I ran PBE+U calculations in VASP 6.6.1 for 10 crystals that contain titanium, and the table collects their effective electron mass and minimum direct gap. Before these calculations, the structures had been relaxed with PBEsol. The mean atomic mass is not a calculated result. It follows from the formula.

\begin{tabular}{lrrrr}
\hline
crystal & structure & mean atomic mass (u) & electron mass (mₑ) & minimum direct gap (eV) \\
\hline
HfTiPb2O6 & P4/mmm & 73.7 & 0.27 & 2.3 \\
ZrTiPb2O6 & P4/mcc & 64.9 & 0.29 & 2.2 \\
BaNaTiBiO6 & F-43m & 51.3 & 0.35 & 0.8 \\
Ti2GePbO6 & P4/mmm & 47.2 & 0.28 & 2.4 \\
Zr2HfTiO8 & Pm & 44.7 & 1.16 & 3.8 \\
Mg2HfTiO6 & P4/mmm & 37.1 & 0.27 & 1.2 \\
TiSiSn2O8 & P3m1 & 36.8 & 0.77 & 3.1 \\
KYTi2O6 & I-42m & 32.0 & 1.51 & 2.7 \\
Ca3Ti2SnO9 & Cmmm & 31.9 & 1.25 & 3.3 \\
TiCdH2O4 & Pm & 28.3 & 1.29 & 3.1 \\
\hline
\end{tabular}

Crystals with a larger effective electron mass mostly have a lower mean atomic mass, though not in every case. One exception is BaNaTiBiO6: its effective electron mass is larger than that of Mg2HfTiO6 (0.35 mₑ against 0.27 mₑ), yet its mean atomic mass is higher (51.3 u against 37.1 u). The 3 crystals that contain lead have a mean effective electron mass of 0.28 mₑ. The others average 0.94 mₑ.